Computed density, lattice parameter a and band gap for a set of crystals with the rock-salt structure

For 7 crystals with the rock-salt structure, the density, lattice parameter a and band gap were calculated with PBE+U, using GPAW. The results are given in the table below. Unlike the other columns, the mean atomic mass comes from the formula alone, not from the calculations.

| crystal | density (g/cm³) | a (Å) | mean atomic mass (u) | band gap (eV) |
|---|---|---|---|---|
| CoO | 6.4 | 4.2713 | 37.5 | 0.0 |
| CdO | 7.9 | 4.7616 | 64.2 | 0.0 |
| FeO | 5.9 | 4.3312 | 35.9 | 0.0 |
| ZnO | 6.7 | 4.3259 | 40.7 | 0.8 |
| NiO | 6.5 | 4.2489 | 37.3 | 2.2 |
| CaO | 3.3 | 4.8387 | 28.0 | 3.7 |
| MgO | 3.5 | 4.2534 | 20.2 | 4.5 |

In most cases, a larger band gap goes together with a lower mean atomic mass. Comparing ZnO with FeO shows an exception. The band gap of ZnO is larger (0.8 eV against 0.0 eV), while its mean atomic mass is higher (40.7 u against 35.9 u).